**Table: mean nearest-neighbour distance and net spin moment per atom of crystals that contain oxygen**

Here you find 13 crystals that contain oxygen, each with its mean nearest-neighbour distance and net spin moment per atom. These numbers come from WC calculations run in SIESTA.

```
crystal,mean nearest-neighbour distance (Å),net moment per atom (μB)
MnWO4 (P2/c),1.90,0.83
VO2 (P4_2/mnm),1.90,0.33
Mg2Mn3O8 (C2/m),1.90,0.69
VO2 (rutile),1.91,0.33
Mn3Cd2O8 (C2/m),1.93,0.69
MnCoRu2O6 (R3),1.93,0.53
Ca2Mn3O8 (C2/m),1.94,0.69
MnRuO3 (R3c),1.94,0.60
SrMn4O8 (R-3m),1.96,0.77
BaSrCoNiO5 (Pmmm),2.04,0.47
MgNi2O3 (P-3m1),2.09,0.67
TaFeGePbO6 (F-43m),2.14,0.50
Ba2NbFeO6 (Fm-3m),2.18,0.49
```

The mean nearest-neighbour distance does not follow the net spin moment per atom in any clear way in this set. The 7 crystals that contain manganese have a mean net spin moment per atom of 0.69 μB, while the others average 0.47 μB.